### Crystals of three elements: density and volume per atom

For 6 crystals of three elements, the table lists density and volume per atom as calculated at the PBE level in the unnamed code. The mean atomic mass column comes from the formula alone, not from the calculations.

| crystal | structure | density (g/cm³) | volume per atom (Å³) | mean atomic mass (u) |
|---|---|---|---|---|
| InHgSe | P4/mmm | 6.4 | 34.0 | 131 |
| Cd3HgO4 | Pm-3m | 9.0 | 13.9 | 75 |
| Zr2MnN2 | I4/mmm | 7.1 | 12.5 | 53 |
| Nb2SiO2 | I4/mmm | 6.2 | 13.1 | 49 |
| Be3CdS4 | I-42m | 3.3 | 16.9 | 33 |
| AlB3P4 | P3m1 | 2.8 | 13.8 | 23 |

The density is highest for Cd3HgO4 and lowest for AlB3P4. As a rule, a higher mean atomic mass goes with a higher density in this table, with some exceptions. InHgSe goes against this. Its mean atomic mass is higher than that of Cd3HgO4 (131 u against 75 u), yet its density is lower (6.4 g/cm³ against 9.0 g/cm³). Although InHgSe has heavier atoms than Cd3HgO4, its density is lower. This follows from the volume per atom, which is 34.0 Å³ for InHgSe and 13.9 Å³ for Cd3HgO4. The larger volume outweighs the larger mass.